### Longitudinal speed of sound, bulk modulus and Poisson's ratio for crystals that contain gallium

The table below lists 18 crystals that contain gallium with their longitudinal speed of sound, bulk modulus and Poisson's ratio. All values were calculated with PET-OMat-S in UPET.

```
crystal       structure  longitudinal speed of sound (km/s)  bulk modulus (GPa)  Poisson's ratio
CsRb2Ga9          I-4m2                               3.378                28.8            0.217
Ga2InSb3           P3m1                               3.591                39.9            0.266
Ga4In2Sb3As3       P3m1                               3.954                46.6            0.259
AlGa2Sb2P          Imm2                               4.604                53.2            0.245
GaCu2BiSe4          I-4                               3.353                53.4            0.415
GaInSbN             R3m                               3.846                59.4            0.342
Li2Ga2SiGe        P-4m2                               5.359                61.2            0.227
AlGa2As3             Pm                               5.000                61.7            0.238
Ga4SbP3           P-43m                               5.149                63.7            0.236
Al2GaSbP2            Cm                               5.738                66.1            0.251
Mn6GaSn           P-6m2                               4.220                79.7            0.246
Ti3Ga            I4/mmm                               5.847               112.7            0.294
YGaN2              P3m1                               5.674               120.7            0.375
GaIn3N4              Pm                               5.690               127.4            0.287
Al5GaP2N4          P31m                               8.447               130.3            0.255
Ta6GaPb            Pm-3                               3.805               172.7            0.401
GaBO3              R-3c                               7.997               177.3            0.270
ScAlGaN3           I4mm                               8.885               209.5            0.223
```

The Poisson's ratio ranges from 0.217 for CsRb2Ga9 up to 0.415 for GaCu2BiSe4. Sorting by Poisson's ratio does not bring any clear order into bulk modulus for this set.